# Overview of work function, density of states near the Fermi level and net spin moment per atom in films that contain oxygen

We ran LDA calculations in SIESTA 5.4.2 for 10 films that contain oxygen, and the table shows the resulting work function, density of states near the Fermi level and net spin moment per atom. Before these calculations, the crystal structures had been relaxed with PBE.

```json
[
  {"crystal": "TiTaO4(010)", "crystal structure": "Cmmm", "film": "13.6 Å", "work function (eV)": 4.7, "DOS within 0.2 eV of the Fermi level (states/eV per atom)": 0.5, "net moment per atom (μB)": 0.093},
  {"crystal": "Ru3W3Se2O10(100)", "crystal structure": "–", "film": "10 Å, Se at the surface", "work function (eV)": 4.9, "DOS within 0.2 eV of the Fermi level (states/eV per atom)": 0.6, "net moment per atom (μB)": 0.097},
  {"crystal": "TiVO4(100)", "crystal structure": "I-4m2", "film": "3.8 Å", "work function (eV)": 5.1, "DOS within 0.2 eV of the Fermi level (states/eV per atom)": 0.6, "net moment per atom (μB)": 0.108},
  {"crystal": "Ru3W3S2O10(100)", "crystal structure": "–", "film": "10 Å, S at the surface", "work function (eV)": 5.1, "DOS within 0.2 eV of the Fermi level (states/eV per atom)": 0.4, "net moment per atom (μB)": 0.112},
  {"crystal": "Mg7Ni2O9(110)", "crystal structure": "–", "film": "14 Å, Ni at the surface", "work function (eV)": 5.6, "DOS within 0.2 eV of the Fermi level (states/eV per atom)": 0.4, "net moment per atom (μB)": 0.221},
  {"crystal": "TaVO4(100)", "crystal structure": "Cmmm", "film": "6.6 Å", "work function (eV)": 4.8, "DOS within 0.2 eV of the Fermi level (states/eV per atom)": 0.3, "net moment per atom (μB)": 0.272},
  {"crystal": "Li2CrO3(010)", "crystal structure": "Cc", "film": "12.7 Å", "work function (eV)": 5.0, "DOS within 0.2 eV of the Fermi level (states/eV per atom)": 0.4, "net moment per atom (μB)": 0.333},
  {"crystal": "VO2(100)", "crystal structure": "rutile", "film": "9.2 Å", "work function (eV)": 6.0, "DOS within 0.2 eV of the Fermi level (states/eV per atom)": 0.5, "net moment per atom (μB)": 0.333},
  {"crystal": "Fe2O3(0001)", "crystal structure": "R-3c", "film": "8.9 Å", "work function (eV)": 4.1, "DOS within 0.2 eV of the Fermi level (states/eV per atom)": 1.1, "net moment per atom (μB)": 1.079},
  {"crystal": "Fe2NiNO(110)", "crystal structure": "I4mm", "film": "4.0 Å", "work function (eV)": 4.7, "DOS within 0.2 eV of the Fermi level (states/eV per atom)": 0.9, "net moment per atom (μB)": 1.145}
]
```

Of all entries, TiTaO4(010) has the smallest net spin moment per atom and Fe2NiNO(110) the largest, at 0.093 μB and 1.145 μB respectively. If you compare density of states near the Fermi level with net spin moment per atom row by row, no consistent trend shows up.